The Poisson's ratio, mean nearest-neighbour distance, Young's modulus and longitudinal speed of sound of crystals of two elements

The table below holds the Poisson's ratio, mean nearest-neighbour distance, Young's modulus and longitudinal speed of sound of 16 crystals of two elements. All values were calculated with MACE-MPA-0 in MACE 0.3.16.

| crystal | Poisson's ratio | mean nearest-neighbour distance (Å) | Young's modulus (GPa) | longitudinal speed of sound (km/s) |
|---|---|---|---|---|
| ZrAl3 (Cu3Au type) | 0.2572 | 2.894 | 154.99 | 6.73 |
| Ni7Ru (Fm-3m) | 0.3052 | 2.525 | 253.58 | 6.09 |
| Co2B (antifluorite) | 0.4024 | 2.096 | 124.50 | 6.01 |
| NbMo (P4/nmm) | 0.3756 | 2.777 | 181.55 | 5.97 |
| NbGe2 (I4/mmm) | 0.2674 | 2.790 | 221.53 | 5.91 |
| Co3Cu (P4/mmm) | 0.2920 | 2.478 | 222.04 | 5.73 |
| Ta2B (CdI2 type) | 0.3749 | 2.259 | 206.85 | 5.16 |
| Ni2Cu3 (C2/m) | 0.3211 | 2.501 | 162.60 | 5.13 |
| CuIr2 (I4/mmm) | 0.2942 | 2.671 | 302.79 | 4.72 |
| Pd5Sn (R32) | 0.3845 | 2.821 | 102.36 | 4.21 |
| AlSb (NiAs type) | 0.3556 | 2.871 | 44.38 | 3.74 |
| La3Sn (Cu3Au type) | 0.2485 | 3.567 | 58.54 | 3.18 |
| GaSn11 (Cm) | 0.3963 | 3.020 | 27.80 | 2.90 |
| La3Lu (Imm2) | 0.3268 | 3.649 | 32.88 | 2.62 |
| In4Au (Ccce) | 0.4226 | 2.887 | 19.66 | 2.46 |
| In3Au (Immm) | 0.4362 | 2.974 | 15.73 | 2.33 |

No crystal in the table exceeds the mean nearest-neighbour distance of La3Lu (3.649 Å), and none falls below that of Co2B (2.096 Å). Crystals with a higher Young's modulus tend to have a smaller mean nearest-neighbour distance. An exception is NbGe2: its Young's modulus is higher than that of Co2B (221.53 GPa against 124.50 GPa), yet its mean nearest-neighbour distance is larger (2.790 Å against 2.096 Å).